Calculated density and volume per atom for crystals that contain ruthenium

The table below lists the density and volume per atom of 19 crystals that contain ruthenium, calculated with PBEsol in Quantum ESPRESSO 7.5. The column for mean atomic mass requires no calculation, since it is determined by the chemical formula.

<table>
<tr><th>crystal</th><th>density (g/cm³)</th><th>volume per atom (Å³)</th><th>mean atomic mass (u)</th></tr>
<tr><td>CoPdRu2Si8 (R3m)</td><td>5.699</td><td>14.378</td><td>49.3</td></tr>
<tr><td>Li4NiRu3O8 (R-3m)</td><td>5.986</td><td>8.976</td><td>32.4</td></tr>
<tr><td>BaSr2Ru3O9 (P4/mmm)</td><td>6.905</td><td>12.180</td><td>50.7</td></tr>
<tr><td>Ba2TiRuO6 (Fm-3m)</td><td>6.881</td><td>12.539</td><td>52.0</td></tr>
<tr><td>ZrNbRu2Si2 (Pm)</td><td>8.155</td><td>15.015</td><td>73.7</td></tr>
<tr><td>ZnRuAs2 (R3m)</td><td>6.241</td><td>21.040</td><td>79.1</td></tr>
<tr><td>Ir3Ru4 (P3m1)</td><td>17.072</td><td>13.630</td><td>140.1</td></tr>
<tr><td>Ru2MoB4 (Immm)</td><td>8.874</td><td>9.124</td><td>48.8</td></tr>
<tr><td>Hf2NiRu (P4/mmm)</td><td>13.397</td><td>16.012</td><td>129.2</td></tr>
<tr><td>HfAlIrRu (F-43m)</td><td>13.774</td><td>15.033</td><td>124.7</td></tr>
<tr><td>Sr2TiRuO6 (I4/m)</td><td>5.920</td><td>11.785</td><td>42.0</td></tr>
<tr><td>SrRuO3 (cubic perovskite)</td><td>6.580</td><td>11.945</td><td>47.3</td></tr>
<tr><td>RhRu (R-3m)</td><td>12.621</td><td>13.419</td><td>102.0</td></tr>
<tr><td>TaCo2Ru (P4/mmm)</td><td>13.281</td><td>12.500</td><td>100.0</td></tr>
<tr><td>LaRu3SiGe (P-6c2)</td><td>9.014</td><td>16.666</td><td>90.5</td></tr>
<tr><td>Ru2P3 (P6_3/mmc)</td><td>6.625</td><td>14.790</td><td>59.0</td></tr>
<tr><td>ZrHfRu2Sb2 (R3m)</td><td>9.687</td><td>20.439</td><td>119.2</td></tr>
<tr><td>Cd2Ru2O7 (Fd-3m)</td><td>6.980</td><td>11.656</td><td>49.0</td></tr>
<tr><td>In3Ru (P4_2/mnm)</td><td>8.420</td><td>21.965</td><td>111.4</td></tr>
</table>

As a rule, though not without exceptions, a higher density is accompanied by a higher mean atomic mass. The trend does not hold for all pairs. The density of Ru2MoB4 is higher than that of ZnRuAs2 (8.874 g/cm³ against 6.241 g/cm³), but its mean atomic mass is lower (48.8 u against 79.1 u). ZnRuAs2 has the heavier atoms, yet it is less dense than Ru2MoB4. Its atoms take up more room (21.040 Å³ against 9.124 Å³ per atom), and that accounts for the difference in density. The crystals Ir3Ru4 and CoPdRu2Si8 mark the two ends of the range in density, with 17.072 g/cm³ and 5.699 g/cm³, respectively.